For 13 films that contain zinc, we report the minimum direct gap and mean nearest-neighbour distance as obtained from calculations with PBEsol, run in VASP.

```
crystal,crystal structure,film,minimum direct gap (eV),mean nearest-neighbour distance (Å)
ZnGeN2(11-20),R3m,9.6 Å,0.34,1.847
Zn4TeS3(11-20),P3m1,9.8 Å,1.69,2.320
Zn2SeS(11-20),P3m1,7.8 Å,2.43,2.303
Zn4SeS3(010),Cm,3.8 Å,3.05,2.255
MgZnSe2(11-20),–,"10 Å, Se at the surface",2.26,2.445
LiZnN(110),half-Heusler,6.9 Å,0.53,1.982
ZnCd3Se2S2(11-20),R3m,10.3 Å,1.48,2.461
Mg2Zn3Se2S3(11-20),R3m,3.9 Å,2.92,2.318
ZnO(10-10),wurtzite,5.6 Å,1.28,1.877
Zn3TeSeS(100),Imm2,4.0 Å,1.91,2.339
ZnSe(10-10),wurtzite,6.9 Å,1.85,2.371
Zn5Se2S3(110),–,"10 Å, Se at the surface",2.10,2.300
MgZn2CdS4(010),Cm,7.8 Å,2.52,2.316
```

The mean nearest-neighbour distances do not follow the minimum direct gaps in any clear way across this set.